Here are 14 crystals of three elements. For each one we give the density, Young's modulus, elastic constant C33 and minimum direct gap, calculated with PBE in the unnamed plane-wave code.

| crystal | density (g/cm³) | Young's modulus (GPa) | C33 (GPa) | minimum direct gap (eV) |
|---|---|---|---|---|
| Cd2TeSe (R3m) | 5.44 | 37.48 | 66 | 0.170 |
| GaIn4P5 (I-4m2) | 4.49 | 86.02 | 94 | 0.537 |
| LiMgP (P-62m) | 2.17 | 104.81 | 149 | 0.666 |
| Sc3InN4 (I4/mmm) | 5.34 | 314.68 | 323 | 0.727 |
| Al6BiSb5 (P-4m2) | 4.42 | 70.03 | 73 | 0.921 |
| CuInS2 (P6_3/mmc) | 4.27 | 39.86 | 197 | 0.952 |
| MgZn3O4 (P3m1) | 4.80 | 115.95 | 186 | 1.161 |
| MgZn2Se3 (P3m1) | 4.40 | 58.08 | 96 | 1.411 |
| MgCdS2 (P3m1) | 3.40 | 49.08 | 86 | 1.920 |
| AlInO3 (R32) | 5.78 | 218.27 | 283 | 2.609 |
| Si4GeC5 (P3m1) | 3.76 | 411.27 | 514 | 2.851 |
| K3IBr2 (P-3m1) | 2.77 | 17.28 | 19 | 3.691 |
| Cs2RbI3 (I4/mmm) | 3.49 | 10.86 | 20 | 3.808 |
| ScAl3O6 (R3) | 3.89 | 288.37 | 347 | 5.205 |

Compare the elastic constant C33 with the Young's modulus. On the whole, a higher elastic constant C33 comes with a higher Young's modulus. CuInS2 and GaIn4P5 break the pattern. CuInS2 has the higher elastic constant C33, at 197 GPa against 94 GPa. Its Young's modulus, 39.86 GPa, is lower than the 86.02 GPa of GaIn4P5. Of all crystals here, Si4GeC5 has the highest Young's modulus: 411.27 GPa. Cs2RbI3 has the lowest Young's modulus: 10.86 GPa.